**Computed maximum atomic spin moment and gap between filled and empty levels for point defects in crystals that contain oxygen**

The following table gives calculated maximum atomic spin moment and gap between filled and empty levels for 13 point defects in crystals that contain oxygen. The calculations used HSE06@PBE and were carried out in GPAW. Before these calculations, all structures had been relaxed with r2SCAN.

```
crystal    crystal structure                                     defect  max. spin moment of an atom (μB)  gap between filled and empty levels (eV)
Na3SbO4                 P2/c                                    6.25% N                               0.3                                     2.466
YPO4                I4_1/amd                  N-doped, cell of 36 atoms                               0.3                                     2.401
Ga2O3                   R-3c                                    4.17% N                               0.3                                     2.357
MgCdS2O8                Amm2                                    12.5% N                               0.3                                     2.317
NaLaW2O8                 I-4  W vacancy (site 1 of 2), cell of 23 atoms                               0.3                                     2.207
HfGeO4                I4_1/a               Ge vacancy, cell of 23 atoms                               0.5                                     2.106
SiGeN2O                 P2_1                                   16.7% As                               0.3                                     1.969
LaAlO3                  Cmcm                 Ge-doped, cell of 30 atoms                               0.2                                     1.668
MoPO5                   P4/n                                       5% N                               0.8                                     1.386
BPO4                     I-4                 Hg-doped, cell of 48 atoms                               0.2                                     1.292
Si2GeO6                   C2               Ge vacancy, cell of 35 atoms                               0.5                                     1.268
BaZr2SnO6               Pmm2                 Au-doped, cell of 40 atoms                               0.2                                     0.996
NaNO3                   R-3c                 Hg-doped, cell of 40 atoms                               0.3                                     0.963
```

The gap between filled and empty levels and the maximum atomic spin moment of these crystals do not follow each other in any clear way. Although the gap between filled and empty levels of Hg-doped BPO4 (1.292 eV) almost matches that of the Ge vacancy in Si2GeO6 (1.268 eV), the maximum atomic spin moment does not: 0.2 μB against 0.5 μB. The largest gap between filled and empty levels in the table belongs to Na3SbO4 with 6.25% N, and the smallest gap between filled and empty levels belongs to Hg-doped NaNO3.